## Computed volume per atom, density of states near the Fermi level and band gap for a set of crystals that contain fluorine

We begin with a table of 11 crystals that contain fluorine and their volume per atom, density of states near the Fermi level and band gap. The values come from calculations with r2SCAN, carried out in VASP. The mean atomic mass in the table is not a result of the calculations. It follows directly from the formula.

| crystal | volume per atom (Å³) | DOS within 0.2 eV of the Fermi level (states/eV per atom) | mean atomic mass (u) | band gap (eV) |
|---|---|---|---|---|
| Rb2TeBrF6 (Fm-3m) | 23.89 | 0.4 | 49 | 0.0 |
| Cs2PbClF6 (Fm-3m) | 22.66 | 0.9 | 62 | 0.0 |
| RbWAs2F (P4/mmm) | 21.60 | 0.6 | 88 | 0.0 |
| RbWP2F (P4/mmm) | 20.14 | 0.5 | 70 | 0.0 |
| Na2F (CdI2 type) | 19.16 | 0.1 | 22 | 0.0 |
| InF (CsCl type) | 18.05 | 0.0 | 67 | 0.0 |
| NaHgF2 (R-3m) | 15.78 | 0.2 | 65 | 0.0 |
| AuF (rock salt) | 15.42 | 0.8 | 108 | 0.0 |
| AgF (rock salt) | 14.88 | 0.5 | 63 | 0.0 |
| BaAgF6 (R-3m) | 14.68 | 0.7 | 45 | 0.0 |
| CoF3 (ReO3 type) | 13.65 | 0.7 | 29 | 0.0 |

If we compare the volume per atom with the mean atomic mass, no clear pattern appears in this set of crystals. Among the crystals in the table, Rb2TeBrF6 has the largest volume per atom (23.89 Å³), and CoF3 has the smallest volume per atom (13.65 Å³). The mean volume per atom is 21.88 Å³ for the 3 crystals that contain rubidium, and 16.79 Å³ for those that do not.

The calculations describe each crystal as if it existed, but they do not show that it can be made, and some of these crystals exist only on paper.